**A table of volume per atom and density for crystals that contain fluorine**

We calculated the volume per atom and density of 16 crystals that contain fluorine with PET-OMAD-S, using UPET. The results are shown in the table below. The mean atomic mass is given for reference. It follows from the formula and is not something the calculations produce.

| crystal | structure | volume per atom (Å³) | mean atomic mass (u) | density (g/cm³) |
|---|---|---|---|---|
| NaPF6 | Fm-3m | 15.225 | 20.99 | 2.3 |
| CaF2 | rutile | 15.672 | 26.02 | 2.8 |
| RbNaTiF6 | F-43m | 16.419 | 30.03 | 3.0 |
| Rb2IF | P4/mmm | 39.290 | 79.21 | 3.3 |
| K2TeOF4 | Cmcm | 18.377 | 37.22 | 3.4 |
| Li2ZrF6 | P-31m | 11.047 | 24.34 | 3.7 |
| GeF2 | P4_12_12 | 16.385 | 36.88 | 3.7 |
| Cs2ClF | P4/mmm | 34.941 | 80.07 | 3.8 |
| Ca3PbF8 | Pm-3m | 14.231 | 39.95 | 4.7 |
| Li2HfF6 | P-31m | 10.922 | 34.04 | 5.2 |
| LaF3 | Pnma | 15.114 | 48.98 | 5.4 |
| BaF2 | Pnma | 17.584 | 58.44 | 5.5 |
| BaF2 | P-62m | 17.426 | 58.44 | 5.6 |
| SrAgSF | P4/nmm | 18.146 | 61.64 | 5.6 |
| PbClF | half-Heusler | 22.860 | 87.22 | 6.3 |
| Zr3PbO4F6 | Fm-3m | 11.550 | 47.06 | 6.8 |

There is a tendency in the table: where the mean atomic mass is higher, the volume per atom is usually larger as well. It is a tendency, not a strict law, so some crystals may not follow it. We can see an exception when we compare Zr3PbO4F6 with RbNaTiF6. Zr3PbO4F6 has the higher mean atomic mass (47.06 u against 30.03 u), and yet its volume per atom of 11.550 Å³ is smaller than the 16.419 Å³ of RbNaTiF6. The volume per atom spans a range from 10.922 Å³ for Li2HfF6 up to 39.290 Å³ for Rb2IF. These are the smallest and largest values in the table.

We should add that whether every one of these crystals can be made is not something these calculations reveal. Some of them are only on paper.